This table holds the density of states near the Fermi level and lattice parameter c of 6 crystals of space group P4/mbm that contain gallium. The numbers come from r2SCAN calculations run in VASP. Note the difference: the mean atomic mass is not computed. It is fixed by the formula.

| crystal | mean atomic mass (u) | DOS within 0.2 eV of the Fermi level (states/eV per atom) | c (Å) |
|---|---|---|---|
| Ta3Ga2 | 136.5 | 0.3 | 3.50 |
| MgSc2Ga2 | 50.7 | 0.6 | 3.85 |
| Ga2Mo3 | 85.5 | 0.7 | 3.35 |
| LiSc2Ga2 | 47.3 | 0.7 | 4.11 |
| Hf3Ga2 | 135.0 | 1.0 | 3.65 |
| Zr3Ga2 | 82.6 | 1.1 | 3.71 |

Compare the lattice parameter c and mean atomic mass columns. Mostly, where the lattice parameter c is larger, the mean atomic mass is lower. Not all crystals follow it. Ta3Ga2 has a larger lattice parameter c than Ga2Mo3, 3.50 Å versus 3.35 Å. Its mean atomic mass, however, is higher: 136.5 u versus 85.5 u.